Table: lattice parameter a and density of states near the Fermi level for crystals of space group P3m1 that contain antimony

For 7 crystals of space group P3m1 that contain antimony I calculated the lattice parameter a and density of states near the Fermi level with r2SCAN+SOC, using the unnamed plane-wave code, and the following table sets out the results. The column with the mean atomic mass needs no calculation, since the formula already fixes it.

```
crystal    mean atomic mass (u)  a (Å)  DOS within 0.2 eV of the Fermi level (states/eV per atom)
AlSb3PN3                   58.2   3.33                                                       0.13
AlInSbN                    69.4   3.91                                                       0.16
Ga3SbAsP                   72.8   4.07                                                       0.01
InBSb2                     92.3   4.11                                                       0.19
InAu2PdSb                 147.4   4.12                                                       0.41
InAgAu2Sb                 147.7   4.31                                                       0.37
InAu2SnSb                 149.8   4.46                                                       0.43
```

At one end of the range in lattice parameter a stands InAu2SnSb with 4.46 Å, at the other AlSb3PN3 with 3.33 Å. Sorting the crystals by lattice parameter a gives exactly the same order as sorting them by mean atomic mass, without exception. The mean lattice parameter a is 4.30 Å for the 3 crystals that contain gold and 3.86 Å for all others.